**Volume per atom and density of crystals that contain silicon, calculated values**

This brief covers 10 crystals that contain silicon. Their volume per atom and density, as listed in the table, were calculated with PBEsol in VASP 6.6.1.

| crystal | structure | volume per atom (Å³) | density (g/cm³) |
|---|---|---|---|
| CaHfMn4Si4 | C2/m | 14.5 | 6.29 |
| Zr3Hf3SiC2N3 | Cm | 13.1 | 9.57 |
| Ti4Ni4SiGe3 | P-43m | 14.4 | 6.45 |
| Si6SnC5 | Pmm2 | 12.1 | 3.98 |
| ZrIrSi3 | I4mm | 15.9 | 7.70 |
| Si10Ge5Pb | P1 | 21.8 | 4.05 |
| SiC7 | P-43m | 6.8 | 3.42 |
| Si4Ge3Sn | Pm | 22.5 | 4.14 |
| Si4Ge5Sn | I-4 | 22.5 | 4.39 |
| Co2Pt5IrSi8 | Cm | 13.9 | 11.30 |

Although their density is almost equal, at 3.98 g/cm³ for Si6SnC5 and 4.05 g/cm³ for Si10Ge5Pb, the two differ markedly in volume per atom: 12.1 Å³ against 21.8 Å³. For these crystals, density and volume per atom vary largely independently of one another. The density of a crystal is obtained by dividing its mean atomic mass by its volume per atom. If mass is given in u and volume in Å³, multiplication by 1.6605 converts the result to g/cm³. For the 4 crystals that contain germanium, the volume per atom averages 20.3 Å³. The remaining crystals average 12.7 Å³.